### Calculated values of distance to the site's neighbours, maximum gap near the Fermi level and change in volume per atom for point defects in crystals that contain aluminium

In the table that follows, 9 point defects in crystals that contain aluminium are listed together with their distance to the site's neighbours, maximum gap near the Fermi level and change in volume per atom. These values were not measured but calculated, with r2SCAN in VASP 6.6.1.

```
crystal        crystal structure                      defect  mean distance to neighbours (Å)  max. gap near the Fermi level (eV)  change in volume (%)
NbAlO4                      C2/m  Ta-doped, cell of 36 atoms                           2.0128                                 4.1                   0.0
ScAl2GaO6                   Imm2   F-doped, cell of 40 atoms                           2.0992                                 3.3                   0.9
Al6AsP5                       Cm   S-doped, cell of 36 atoms                           2.4367                                 1.8                  -0.5
Al3Ga3SbAs3P2               P31m  Zn-doped, cell of 36 atoms                           2.4528                                 1.4                  -0.2
Al3SbAs2                    P3m1   P-doped, cell of 24 atoms                           2.3947                                 1.2                  -3.2
Al3InAs4                   P-43m  Sn-doped, cell of 32 atoms                           2.6481                                 1.2                   1.8
LiZrAlPd                   F-43m  Na-doped, cell of 32 atoms                           2.8059                                 0.9                   1.1
AlAgAs2P2                     C2  Se-doped, cell of 24 atoms                           2.6856                                 0.5                   0.3
Al3Sb2As                    P3m1  Si-doped, cell of 36 atoms                           2.4346                                 0.5                  -1.6
```

The distance to the site's neighbours and the maximum gap near the Fermi level largely ran against each other: a larger distance to the site's neighbours usually came with a smaller maximum gap near the Fermi level. An exception was found in Sn-doped Al3InAs4 and Si-doped Al3Sb2As. Although the distance to the site's neighbours was larger for Sn-doped Al3InAs4 (2.6481 Å) than for Si-doped Al3Sb2As (2.4346 Å), the maximum gap near the Fermi level of Sn-doped Al3InAs4 was larger: 1.2 eV against 0.5 eV. Of all the crystals listed, Na-doped LiZrAlPd had the largest distance to the site's neighbours and Ta-doped NbAlO4 the smallest.